**Films with (001) faces: band gap, electron affinity and ionisation energy**

Below are the band gap, electron affinity and ionisation energy for 9 films with (001) faces, calculated with PBE0@PBE as implemented in GPAW. These calculations start from structures that had already been relaxed with PBEsol.

<table>
<tr><th>crystal</th><th>crystal structure</th><th>film</th><th>band gap (eV)</th><th>electron affinity (eV)</th><th>ionisation energy (eV)</th></tr>
<tr><td>Si3Ge(001)</td><td>P2/m</td><td>13.4 Å, H-capped</td><td>1.965</td><td>3.14</td><td>5.103</td></tr>
<tr><td>Si2Ge(001)</td><td>C2/m</td><td>10.0 Å, H-capped</td><td>2.582</td><td>3.05</td><td>5.632</td></tr>
<tr><td>ZrHfO4(001)</td><td>P2_1</td><td>15.6 Å</td><td>5.170</td><td>0.95</td><td>6.124</td></tr>
<tr><td>HfSO(001)</td><td>P2_13</td><td>8.4 Å</td><td>4.038</td><td>2.10</td><td>6.138</td></tr>
<tr><td>MgZnO2(001)</td><td>I4_1/amd</td><td>4.3 Å</td><td>3.684</td><td>2.62</td><td>6.303</td></tr>
<tr><td>AgAsO2(001)</td><td>C2</td><td>18.9 Å</td><td>4.237</td><td>2.24</td><td>6.472</td></tr>
<tr><td>ZnO(001)</td><td>rock salt</td><td>10.7 Å</td><td>3.272</td><td>3.63</td><td>6.905</td></tr>
<tr><td>Li2CO3(001)</td><td>C2/c</td><td>11.2 Å</td><td>7.616</td><td>0.35</td><td>7.970</td></tr>
<tr><td>ZrO2(001)</td><td>P2_1/c</td><td>5.2 Å</td><td>6.604</td><td>2.08</td><td>8.686</td></tr>
</table>

ZnO(001) has the largest electron affinity in the table at 3.63 eV, while Li2CO3(001) has the smallest at 0.35 eV. The band gap and the electron affinity broadly run against each other here: where the first is larger, the second is usually smaller. This does not hold for AgAsO2(001) and HfSO(001): the band gap of AgAsO2(001) is larger (4.237 eV compared with 4.038 eV), but its electron affinity is larger, 2.24 eV against 2.10 eV.